Computed bulk modulus, Debye temperature, shear modulus and Poisson's ratio of crystals of space group C2

The table below lists the bulk modulus, Debye temperature, shear modulus and Poisson's ratio of 8 crystals of space group C2. All values were calculated with PET-OMAD-S in UPET.

| crystal | bulk modulus (GPa) | elastic Debye temperature (K) | shear modulus (GPa) | Poisson's ratio |
|---|---|---|---|---|
| Si11Ge | 85.99 | 531 | 49.9 | 0.26 |
| Ta4AsP3 | 197.37 | 395 | 104.4 | 0.28 |
| Nb3AsP2 | 169.69 | 459 | 87.0 | 0.28 |
| Al4GaInAs2P4 | 74.34 | 386 | 37.8 | 0.28 |
| Sc6AlGaN8 | 208.09 | 823 | 141.1 | 0.22 |
| AlAgSiTe2Se2 | 33.18 | 215 | 19.3 | 0.26 |
| Ga6Sb2AsP3 | 64.22 | 317 | 37.0 | 0.26 |
| Al3Ga6In2SbP12 | 71.51 | 314 | 26.7 | 0.33 |

Among these crystals the shear modulus is highest for Sc6AlGaN8 and lowest for AlAgSiTe2Se2, with values of 141.1 GPa and 19.3 GPa. The shear modulus and the bulk modulus tend to go together here. Where the shear modulus is higher, the bulk modulus is mostly higher as well. One exception is Ga6Sb2AsP3. Its shear modulus is higher than that of Al3Ga6In2SbP12 (37.0 GPa against 26.7 GPa), yet its bulk modulus is lower (64.22 GPa against 71.51 GPa).